## A table of mean nearest-neighbour distances for crystals of three elements

Here are 19 crystals of three elements together with their mean nearest-neighbour distances. These values are calculated, not measured: the method is PBEsol, and the program is VASP. The mean atomic mass is listed for reference. It was not computed. It is fixed by the formula.

| crystal | mean nearest-neighbour distance (Å) | mean atomic mass (u) |
|---|---|---|
| Mg5CdTe6 (P31m) | 2.79 | 83 |
| GeSn3C2 (Imm2) | 2.26 | 75 |
| RbTa2O5 (Cmmm) | 2.10 | 66 |
| CoNi2Cu2 (R-3m) | 2.45 | 61 |
| CaHfAu10 (P6/mmm) | 2.79 | 182 |
| CsMnAs (P4/nmm) | 2.81 | 88 |
| VGe2Pb (P4/mmm) | 2.60 | 101 |
| LiPt2S3 (R-3m) | 2.42 | 82 |
| NbV2N3 (P-62m) | 1.95 | 39 |
| Zr2SeC (P6_3/mmc) | 2.43 | 68 |
| Cu3Pd3Sn2 (P-6m2) | 2.68 | 93 |
| TiAl2N3 (Cmcm) | 1.93 | 24 |
| VCr2N3 (P-6m2) | 2.01 | 33 |
| NbVSi2 (Immm) | 2.51 | 50 |
| ZrTiO4 (P2_12_12) | 1.96 | 34 |
| RhSbSe (P2_13) | 2.55 | 101 |
| GaIn2As3 (Imm2) | 2.52 | 87 |
| YPS4 (I-4) | 2.17 | 41 |
| TiNbRh4 (F-43m) | 2.66 | 92 |

Now compare mean atomic mass and mean nearest-neighbour distance. Crystals with a higher mean atomic mass mostly have a larger mean nearest-neighbour distance as well. This is a tendency, not a strict rule. Not every pair follows the trend. For RhSbSe the mean atomic mass is 101 u and the mean nearest-neighbour distance is 2.55 Å. For Mg5CdTe6 they are 83 u and 2.79 Å. So RhSbSe has the higher mean atomic mass, but its mean nearest-neighbour distance is smaller.